**Gap between filled and empty levels and maximum atomic spin moment of point defects in crystals that contain oxygen**

Below are the gap between filled and empty levels and maximum atomic spin moment of 10 point defects in crystals that contain oxygen. All values come from SCAN calculations run in GPAW. Geometries were taken from a prior relaxation with PBEsol.

```
crystal    crystal structure                                      defect  gap between filled and empty levels (eV)  max. spin moment of an atom (μB)
MgZn4O5                  R3m  Zn vacancy (site 4 of 4), cell of 29 atoms                                     0.000                              0.26
ScNbPb2O6               Amm2                                     16.7% N                                     0.000                              0.28
SrTiO3      cubic perovskite                                     16.7% N                                     0.000                              0.29
GaInO3                   R3c                                      25% Cd                                     0.000                              0.10
MnGeO3                   R-3                  Bi-doped, cell of 40 atoms                                     0.000                              4.39
NbPO5                 P4/nmm                 P vacancy, cell of 27 atoms                                     0.038                              0.74
Ba4Ta2O9              P6_3/m  Ba vacancy (site 3 of 3), cell of 29 atoms                                     0.144                              0.16
VPO5                    C2/m                 V vacancy, cell of 27 atoms                                     0.257                              0.18
Ba2MnMoO6              Fm-3m                                     16.7% N                                     0.551                              3.52
HfSi3O8                 C2/m                                     12.5% N                                     1.409                              0.30
```

Sorting the crystals by maximum atomic spin moment reveals no clear pattern in the gap between filled and empty levels.